Computed Poisson's ratio and Debye temperature in crystals that contain indium

The following 10 crystals that contain indium are listed with their Poisson's ratio and Debye temperature, as calculated with MACE-MPA-0+D3(BJ) in the program MACE. The column for mean atomic mass is derived from the formula rather than from the calculations.

```
crystal              Poisson's ratio  elastic Debye temperature (K)  mean atomic mass (u)
Ga2In2Bi3As (R3m)               0.36                          153.6                   134
AlGaIn2Se6 (P-6m2)              0.40                          195.0                    80
InAs (wurtzite)                 0.33                          218.5                    95
In8As5P3 (P2)                   0.34                          234.9                    87
In3AsP2 (P6_3mc)                0.33                          250.7                    80
AlGaIn2S6 (P-6m2)               0.34                          337.9                    52
ScTa2InO8 (P2)                  0.32                          438.6                    54
YSc2In3N6 (C2/m)                0.24                          592.4                    51
Y5Sc3In4N12 (I-4m2)             0.23                          602.9                    50
ScAlInN3 (P2_1/m)               0.26                          690.0                    38
```

Of the crystals in the table, ScAlInN3 has the highest Debye temperature at 690.0 K, and Ga2In2Bi3As has the lowest, at 153.6 K. There is a tendency for the Debye temperature to be lower where the mean atomic mass is higher. One counterexample is In8As5P3, whose mean atomic mass of 87 u is higher than that of AlGaIn2Se6 (80 u), although its Debye temperature, 234.9 K, is higher than the 195.0 K of AlGaIn2Se6. A mean Debye temperature of 628.4 K is found for the 3 crystals that contain nitrogen, against 261.3 K for all other entries. AlGaIn2S6 and YSc2In3N6 have nearly the same mean atomic mass (52 u and 51 u) but clearly different values of the Debye temperature: 337.9 K and 592.4 K.